## Computed Drude plasma energy, product of resistivity and mean free path, phonon-limited resistivity at 300 K and volume per atom of crystals that contain tin

This table lists the Drude plasma energy, product of resistivity and mean free path, phonon-limited resistivity at 300 K and volume per atom of 7 crystals that contain tin. All values were calculated with PBEsol in the unnamed code.

| crystal | structure | Drude plasma energy (eV) | resistivity × mean free path (×10⁻¹⁶ Ω m²) | resistivity from phonons at 300 K (μΩ cm) | volume per atom (Å³) |
|---|---|---|---|---|---|
| CuAgSn | half-Heusler | 8.316 | 8.457 | 5.8 | 18.69 |
| AuSn | P2_1/m | 8.210 | 8.818 | 12.0 | 21.49 |
| Cu3Sn | I4/mmm | 7.675 | 9.141 | 5.6 | 13.78 |
| Cu2SnSb | P-6m2 | 7.234 | 9.836 | 8.9 | 18.61 |
| SnAs | I4mm | 7.232 | 12.948 | 9.7 | 24.21 |
| In2Au2SnSb | P-4m2 | 6.011 | 13.224 | 20.3 | 24.38 |
| IrSn2 | fluorite | 5.976 | 11.362 | 16.0 | 21.32 |

The volume per atom spans a range from 13.78 Å³ for Cu3Sn to 24.38 Å³ for In2Au2SnSb. In most cases a higher phonon-limited resistivity at 300 K goes with a larger volume per atom. Take IrSn2 and SnAs. The phonon-limited resistivity at 300 K of IrSn2 is higher, 16.0 μΩ cm against 9.7 μΩ cm. But its volume per atom is smaller, 21.32 Å³ against 24.21 Å³.